This screening covered 17 crystals that contain thorium. Their elastic constant C33 and transverse speed of sound were computed with SevenNet-0 in SevenNet and are collected in the table.

| crystal | C33 (GPa) | transverse speed of sound (km/s) |
|---|---|---|
| ThGeTe (I4/mmm) | 85.2 | 1.793 |
| Th2Al (I4/mcm) | 92.5 | 1.296 |
| ThCs2F6 (P-62m) | 94.7 | 1.667 |
| ThSbTe (P4/nmm) | 98.4 | 1.520 |
| ThRb2F6 (P-62m) | 107.1 | 1.803 |
| ThSbSe (P4/nmm) | 107.2 | 1.578 |
| ThK2F6 (P-62m) | 114.3 | 1.915 |
| ThNa2F6 (P-62m) | 132.1 | 1.970 |
| ThSbS (P4/nmm) | 135.1 | 1.820 |
| ThCu2H2 (P6/mmm) | 159.0 | 1.839 |
| ThPd2Ge2 (I4/mmm) | 164.8 | 1.369 |
| ThCo2Ge2 (P4/nmm) | 167.8 | 1.654 |
| ThAlRh (P-62m) | 169.2 | 1.324 |
| ThCo2H2 (P6/mmm) | 182.0 | 1.508 |
| ThOs2Ge2 (I4/mmm) | 195.4 | 1.324 |
| ThRu2Ge2 (I4/mmm) | 199.4 | 1.738 |
| ThNi2H2 (P6/mmm) | 201.5 | 1.725 |

Of all the crystals in the table, ThNa2F6 has the highest transverse speed of sound (1.970 km/s) and Th2Al has the lowest transverse speed of sound (1.296 km/s). No clear relation between elastic constant C33 and transverse speed of sound shows up in this table. Although the elastic constant C33 of ThPd2Ge2 (164.8 GPa) is close to that of ThCo2Ge2 (167.8 GPa), their transverse speed of sound differs clearly, at 1.369 km/s and 1.654 km/s.